Fermi velocity and density of states near the Fermi level of crystals that contain cadmium

This brief covers 6 crystals that contain cadmium. Their Fermi velocity and density of states near the Fermi level were calculated with PBE, run in GPAW 26.7.0. Before the calculations, the structures were relaxed using r2SCAN. Unlike the other columns, the mean atomic mass comes from the formula alone.

```
crystal  structure  mean Fermi velocity (×10⁵ m/s)  mean atomic mass (u)  DOS within 0.2 eV of the Fermi level (states/eV per atom)
NbCd          Pmma                            3.75                102.66                                                      0.793
HgCdTe2     P4/mmm                            6.26                142.05                                                      0.491
ZnCdTe2       R-3m                            5.42                108.25                                                      0.468
HgCdSe2     P4/mmm                            5.48                117.74                                                      0.341
Cd2TeS        R-3m                            4.71                 96.12                                                      0.255
CdHgS2      P4/mmm                            4.88                 94.28                                                      0.244
```

The Fermi velocity and the mean atomic mass broadly move together: crystals with a higher Fermi velocity generally have a higher mean atomic mass. Compare CdHgS2 with NbCd: the Fermi velocity is 4.88 ×10⁵ m/s against 3.75 ×10⁵ m/s, so higher for CdHgS2, while the mean atomic mass of CdHgS2 is lower, 94.28 u against 102.66 u. Splitting the table, the 3 crystals that contain mercury give a mean Fermi velocity of 5.54 ×10⁵ m/s, and the rest give 4.63 ×10⁵ m/s.